Calculated minimum direct gap, mean nearest-neighbour distance and density for crystals that contain zinc

Using CP2K with PBE+D4, we obtained the minimum direct gap, mean nearest-neighbour distance and density of 20 crystals that contain zinc, listed in the table below.

```
crystal  structure  minimum direct gap (eV)  mean nearest-neighbour distance (Å)  density (g/cm³)
KZnP      P6_3/mmc                     0.95                                 2.72             3.10
ZnCdTe2      P-4m2                     0.91                                 2.71             5.66
ZnCdTe2       P3m1                     0.75                                 2.71             5.66
ZnCdTe2        R3m                     0.70                                 2.69             5.68
Mg5ZnS6       Cmmm                     1.68                                 2.58             3.02
ZnCdSe2      P-4m2                     0.78                                 2.52             5.40
Mg3ZnS4      P-6m2                     1.63                                 2.43             2.71
CdZnS2       P-4m2                     1.40                                 2.40             4.49
Zn2SeS       P-4m2                     1.58                                 2.37             4.74
SrZnNF      P4/nmm                     1.27                                 2.30             5.35
Zn4S3O       P-43m                     1.08                                 2.16             4.43
Mg3ZnO4      Pm-3m                     3.16                                 2.14             4.29
Mg5ZnO6       Cmmm                     3.56                                 2.12             4.02
Zn2CdO3      I-4m2                     0.16                                 2.03             5.98
Mg3ZnO4      P-6m2                     2.70                                 2.02             3.71
Zn3CdO4       Amm2                     0.37                                 2.00             5.59
MgZnO2         R3m                     1.51                                 1.99             4.12
MgZnO2       P-4m2                     1.79                                 1.99             4.13
MgZnO2        Cmmm                     1.90                                 1.97             3.97
ZnSiN2         R3m                     0.92                                 1.78             4.78
```

The minimum direct gap and the density tend to move in opposite directions. Where the minimum direct gap is larger, the density is mostly lower. Compare Mg3ZnO4 (Pm-3m) and KZnP: the minimum direct gap is 3.16 eV for Mg3ZnO4 (Pm-3m) and 0.95 eV for KZnP, while the density is 4.29 g/cm³ and 3.10 g/cm³. Against the tendency, the density of Mg3ZnO4 (Pm-3m) is higher.

A further exception is Mg5ZnO6: its minimum direct gap of 3.56 eV is larger than the 1.63 eV of Mg3ZnS4, yet its density (4.02 g/cm³) is higher than that of Mg3ZnS4 (2.71 g/cm³). At the top of the minimum direct gap range stands Mg5ZnO6 with 3.56 eV. At the bottom stands Zn2CdO3 with 0.16 eV.